For 15 crystals that contain antimony, the formation energy and Debye temperature were calculated with MACE-MPA-0, using MACE 0.3.16. The values are given in the table below.

| crystal | structure | formation energy (eV/atom) | elastic Debye temperature (K) |
|---|---|---|---|
| TaSbO5 | P2/m | -2.197 | 521.80 |
| PbSb2O6 | R-3m | -1.537 | 395.66 |
| Sc4Pd3PtSb4 | P-43m | -1.075 | 273.47 |
| Al4SbPN2 | Pm | -0.686 | 427.33 |
| Al3B3SbP2N3 | P31m | -0.546 | 548.20 |
| Rh3IrSb4Se4 | R3 | -0.531 | 326.67 |
| PdPt3Sb8 | R-3 | -0.440 | 241.35 |
| KSb2 | cubic Laves | -0.236 | 166.84 |
| Al2Ga2GeSb2Te | C2 | -0.162 | 246.19 |
| Ga2In2Sb3As | Amm2 | -0.153 | 209.79 |
| Al2GaInSb4 | Pmm2 | -0.152 | 230.58 |
| MgGeSbAs | Ama2 | -0.119 | 168.51 |
| Ni2AuSb | Heusler | -0.029 | 116.38 |
| Cu6Ag6Sn3Sb | Pmm2 | 0.072 | 185.00 |
| In4SbAsN2 | P3m1 | 0.176 | 170.05 |

A higher formation energy tends to go with a lower Debye temperature in this table. An exception is found in Al3B3SbP2N3 and PbSb2O6: Al3B3SbP2N3 has the higher formation energy of the two (-0.546 eV/atom against -1.537 eV/atom), yet its Debye temperature is higher than that of PbSb2O6 (548.20 K against 395.66 K). For the 3 crystals that contain nitrogen, the mean Debye temperature is 381.86 K. For the remaining crystals it is 256.85 K. The lowest Debye temperature is obtained for Ni2AuSb, with 116.38 K, and the highest for Al3B3SbP2N3, with 548.20 K. Calculations of this kind do not show whether all of these crystals can be made, and some of them exist only on paper.